### Calculated formation energy, bulk modulus, maximum zone-centre phonon frequency without LO shift and shear modulus of crystals of space group Pmma

Scope: 7 crystals of space group Pmma. Quantities: formation energy, bulk modulus, maximum zone-centre phonon frequency without LO shift and shear modulus. Method: PET-OMat-S, run in UPET 0.3.1.

```
crystal,formation energy (eV/atom),bulk modulus (GPa),"max. phonon at Γ, no LO shift (cm⁻¹)",shear modulus (GPa)
TiCo4Mo,-0.1357,189,378.71,108.9
CuAuSn2,-0.0995,72,191.25,22.2
ZrTaCu2,0.0311,142,260.36,38.0
WMoN2,-0.3801,351,602.85,221.2
HfNiSi2,-0.4929,135,404.99,66.2
CoAuSn2,-0.1126,90,243.47,34.1
ZrHfCu2,-0.1386,120,224.79,35.1
```

The extremes of maximum zone-centre phonon frequency without LO shift are 602.85 cm⁻¹ for WMoN2 and 191.25 cm⁻¹ for CuAuSn2. Sorting by shear modulus shows a tendency: a higher shear modulus is usually paired with a higher maximum zone-centre phonon frequency without LO shift. Compare TiCo4Mo and HfNiSi2. The shear modulus is 108.9 GPa for TiCo4Mo and 66.2 GPa for HfNiSi2, and the maximum zone-centre phonon frequency without LO shift is 378.71 cm⁻¹ for TiCo4Mo and 404.99 cm⁻¹ for HfNiSi2. The crystal with the higher shear modulus thus has the lower maximum zone-centre phonon frequency without LO shift, against the tendency. For the 3 crystals that contain copper, the mean maximum zone-centre phonon frequency without LO shift is 225.47 cm⁻¹, compared with 407.50 cm⁻¹ for the others.